**Elastic constant C11, formation energy and transverse speed of sound of crystals of space group I-4**

The table below lists the elastic constant C11, formation energy and transverse speed of sound of 16 crystals of space group I-4, all calculated with PET-OMat-S in UPET.

```
crystal	C11 (GPa)	formation energy (eV/atom)	transverse speed of sound (km/s)
SrCdSn2P4	69.9	-0.249	1.6
GaCuHg2Te4	54.5	-0.221	1.6
AlInAg2Te4	51.4	-0.335	1.6
BeAg2SnSe4	68.0	-0.384	1.8
LiAl2AgTe4	47.2	-0.550	1.8
ZnAg2SiSe4	69.5	-0.390	1.8
Cd2GePbAs4	60.4	-0.024	1.8
AlInCu2Te4	62.2	-0.310	1.9
Be4HgTe5	84.3	-0.313	2.3
VZnCu2S4	96.4	-0.573	2.4
LiBePS4	63.7	-0.739	3.1
Zn2SiSnP4	114.2	-0.264	3.4
Si9Sn	141.9	0.044	4.3
ScAl2GaN4	237.0	-1.208	4.5
Si9Ge	153.7	0.006	4.8
Al2GaBN4	348.9	-0.999	5.9
```

Broadly speaking, where the transverse speed of sound is higher, the elastic constant C11 is higher as well. Compare AlInCu2Te4 with SrCdSn2P4. Although AlInCu2Te4 has the higher transverse speed of sound of the two (1.9 km/s and 1.6 km/s), its elastic constant C11 of 62.2 GPa is lower than the 69.9 GPa of SrCdSn2P4. If we pick out the 3 crystals that contain gallium, their average transverse speed of sound is 4.0 km/s. For the others, it is 2.5 km/s.